Here are the lattice parameter c, effective hole mass and volume per atom of 9 crystals of space group P2 that contain oxygen, as obtained from r2SCAN calculations with VASP.

| crystal | c (Å) | hole mass (mₑ) | volume per atom (Å³) |
|---|---|---|---|
| Si3GeO8 | 4.56 | 1.060 | 8.024 |
| TaAl2PO8 | 4.71 | 1.773 | 9.004 |
| AlCuMo2O8 | 4.87 | 1.580 | 10.281 |
| TaNbIn2O8 | 5.17 | 2.003 | 12.142 |
| YScTaNbO8 | 5.18 | 2.042 | 12.164 |
| YTaNbInO8 | 5.20 | 1.930 | 12.443 |
| Lu2TaNbO8 | 5.25 | 1.780 | 11.877 |
| Y2TaNbO8 | 5.31 | 1.822 | 12.261 |
| LaYNb2O8 | 5.41 | 1.952 | 12.996 |

- The extremes of the effective hole mass are YScTaNbO8 at 2.042 mₑ and Si3GeO8 at 1.060 mₑ.
- There is a tendency for the volume per atom to be larger where the effective hole mass is larger.
- An exception to this is TaNbIn2O8 compared with YTaNbInO8. Its effective hole mass is larger (2.003 mₑ against 1.930 mₑ), and still its volume per atom (12.142 Å³) is smaller than that of YTaNbInO8 (12.443 Å³).
- Compare TaAl2PO8 and Lu2TaNbO8: almost equal in effective hole mass (1.773 mₑ vs. 1.780 mₑ), yet the volume per atom differs clearly (9.004 Å³ vs. 11.877 Å³).
- Of these crystals, 6 contain niobium. Their mean effective hole mass is 1.921 mₑ, while the others have a mean of 1.471 mₑ.